For 10 crystals of space group Immm, the volume per atom and density were computed with PBEsol. The program used was VASP. The table summarises the results.

| crystal | volume per atom (Å³) | density (g/cm³) |
|---|---|---|
| Al | 16.2 | 2.8 |
| Mg | 22.7 | 1.8 |
| PdGe2S3 | 18.1 | 5.3 |
| MgGaF5 | 12.5 | 3.6 |
| Br | 30.8 | 4.3 |
| ScAl2As3 | 18.9 | 4.7 |
| Al2GaN3 | 8.7 | 5.3 |
| Ba2BiSb2 | 35.8 | 6.7 |
| Ni5Si2 | 11.1 | 7.5 |
| MgBH5 | 8.8 | 1.1 |

We find no clear connection between volume per atom and density among these crystals. In units of g/cm³, the density is 1.6605 times the mean atomic mass in u divided by the volume per atom in Å³. In words, it is simply mass per atom over volume per atom. The 3 crystals that contain magnesium have a mean density of 2.2 g/cm³, while the others have a mean of 5.2 g/cm³.